The table below lists the density of states near the Fermi level and work function of 9 films with (100) faces, all calculated at the LDA level with SIESTA 5.4.2. The geometries used here are those obtained from an earlier relaxation with r2SCAN.

| crystal | crystal structure | film | DOS within 0.2 eV of the Fermi level (states/eV per atom) | work function (eV) |
|---|---|---|---|---|
| IrRu3(100) | Imm2 | 5.4 Å | 1.5 | 4.6 |
| NiCu5(100) | C2/m | 15.0 Å | 0.5 | 4.5 |
| HfNiGe2(100) | Pmn2_1 | 5.8 Å | 0.5 | 4.3 |
| Al4CuRu(100) | I422 | 11.9 Å | 0.5 | 4.2 |
| TaW2Mo2(100) | C2/m | 6.5 Å | 0.9 | 4.1 |
| Ba2Cu3O5(100) | Cmmm | 7.9 Å | 0.8 | 4.0 |
| Ti2In5(100) | P4/mbm | 5.0 Å | 1.4 | 3.9 |
| Ta8Pd(100) | I4/mmm | 19.3 Å | 0.9 | 3.5 |
| Ba2IrO4(100) | I4/mmm | 4.0 Å | 0.7 | 2.5 |

Within this table, the density of states near the Fermi level and the work function show no clear relation to one another.